### Minimum direct gap, formation energy and mean nearest-neighbour distance of crystals that contain tin, calculated values

For 7 crystals that contain tin, the minimum direct gap, formation energy and mean nearest-neighbour distance were computed with PBE in VASP 6.6.1. The table shows them. Unlike the other columns, the mean atomic mass follows directly from the formula.

| crystal | structure | minimum direct gap (eV) | mean atomic mass (u) | formation energy (eV/atom) | mean nearest-neighbour distance (Å) |
|---|---|---|---|---|---|
| SnPO3 | P2_1/c | 3.9 | 40 | -1.80 | 1.668 |
| SiGe2Sn3O12 | P2 | 2.3 | 40 | -1.66 | 1.784 |
| SnC2O6 | C222 | 2.1 | 27 | -0.82 | 1.450 |
| HfCd4SnO8 | P2/m | 0.9 | 62 | -1.70 | 2.153 |
| TiPt2SnS8 | C2/m | 0.7 | 68 | -0.54 | 2.428 |
| Si2Ge3Sn | Imm2 | 0.2 | 65 | 0.05 | 2.480 |
| ZnSnAsP | I2_12_12_1 | 0.2 | 72 | -0.19 | 2.469 |

As a tendency, a larger mean nearest-neighbour distance goes with a higher mean atomic mass. Si2Ge3Sn and TiPt2SnS8 go against this. The mean nearest-neighbour distance of Si2Ge3Sn is larger (2.480 Å against 2.428 Å), but its mean atomic mass is lower (65 u against 68 u).